Fermi velocity, volume per atom and density of states near the Fermi level of crystals of two elements

Below are Fermi velocity, volume per atom and density of states near the Fermi level of 14 crystals of two elements. None of the values is measured. They were computed in GPAW 26.7.0 with PBEsol+D3. Unlike the other columns, the mean atomic mass is taken from the formula.

| crystal | structure | mean Fermi velocity (×10⁵ m/s) | mean atomic mass (u) | volume per atom (Å³) | DOS within 0.2 eV of the Fermi level (states/eV per atom) |
|---|---|---|---|---|---|
| GaS | NiAs type | 7.7 | 50.9 | 17.2 | 0.29 |
| GaS | rock salt | 9.2 | 50.9 | 17.1 | 0.40 |
| GaAs | rock salt | 9.7 | 72.3 | 18.4 | 0.53 |
| GaS | P6_3/mmc | 6.6 | 50.9 | 21.0 | 0.37 |
| GaP | rock salt | 8.3 | 50.3 | 16.4 | 0.53 |
| InSe | rock salt | 9.1 | 96.9 | 23.9 | 0.46 |
| BP | rock salt | 10.9 | 20.9 | 9.7 | 0.37 |
| InP | rock salt | 7.6 | 72.9 | 19.8 | 0.51 |
| CuS | P4_2/mmc | 6.6 | 47.8 | 17.0 | 0.37 |
| CuSe | P4_2/mmc | 7.9 | 71.3 | 19.8 | 0.32 |
| InTe | rock salt | 10.7 | 121.2 | 28.5 | 0.43 |
| AlAs | rock salt | 7.6 | 51.0 | 17.8 | 0.38 |
| AlP | rock salt | 6.7 | 29.0 | 15.8 | 0.32 |
| CuO | P4_2/mmc | 3.0 | 39.8 | 10.6 | 0.55 |

At the top of the volume per atom range is InTe, with 28.5 Å³. At the bottom is BP, with 9.7 Å³. The trend is positive. A larger volume per atom usually comes with a higher mean atomic mass. Compare GaS (P6_3/mmc) with GaAs. The volume per atom of GaS (P6_3/mmc) is larger, at 21.0 Å³ against 18.4 Å³. The mean atomic mass of GaS (P6_3/mmc) is lower, at 50.9 u against 72.3 u. This breaks the trend. Split the table by whether the crystals contain indium. The 3 that do average 24.1 Å³ in volume per atom. The rest average 16.4 Å³. Take CuO 10.6 Å³, CuS 17.0 Å³, CuSe 19.8 Å³. Only one element differs, each a row further down the same group. The volume per atom grows at every step.